## Oxygen vacancies: calculated outward shift of the neighbours and gap between filled and empty levels

Listed below are 9 oxygen vacancies with their outward shift of the neighbours and gap between filled and empty levels, all calculated with PBEsol in VASP.

\begin{tabular}{lrrrr}
\hline
crystal & crystal structure & defect & mean outward shift of neighbours (Å) & gap between filled and empty levels (eV) \\
\hline
TaSbO5 & Pm & O vacancy (next to 2 Sb and 1 Ta), cell of 27 atoms & 0.024 & 0.661 \\
MgAlInO4 & Imma & O vacancy (next to 2 Al, 1 In and 1 Mg), cell of 27 atoms & -0.009 & 2.009 \\
Mg2ZnO3 & Immm & O vacancy (site 2 of 2), +1.5\% biaxial strain in the (001) plane, cell of 29 atoms & -0.040 & 2.393 \\
MnCr2O4 & I4\_1md & O vacancy (site 2 of 2), cell of 27 atoms & -0.108 & 0.721 \\
GaInCu2O4 & P2/m & O vacancy (next to 1 Cu, 1 Ga and 2 In), cell of 31 atoms & -0.148 & 1.250 \\
MgZnO2 & P3m1 & O vacancy (next to 1 Mg and 3 Zn), −4.5\% biaxial strain in the (0001) plane, cell of 35 atoms & -0.177 & 2.302 \\
SiGe2SnO8 & Cmmm & O vacancy (next to 2 Ge and 1 Sn), cell of 23 atoms & -0.177 & 2.097 \\
SiGe3O8 & C2 & O vacancy (site 3 of 4), cell of 23 atoms & -0.289 & 3.881 \\
CaCO3 & R-3c & O vacancy, cell of 29 atoms & -0.302 & 3.162 \\
\hline
\end{tabular}

Values of gap between filled and empty levels range from 0.661 eV for the O vacancy in TaSbO5 up to 3.881 eV for the O vacancy in SiGe3O8. Outward shift of the neighbours and gap between filled and empty levels tend to move in opposite directions here: where the outward shift of the neighbours is larger, the gap between filled and empty levels is usually smaller. The O vacancy in MgAlInO4 and the O vacancy in MnCr2O4 run against this tendency: the O vacancy in MgAlInO4 has the larger outward shift of the neighbours of the two (−0.009 Å against −0.108 Å), yet its gap between filled and empty levels is larger (2.009 eV against 0.721 eV).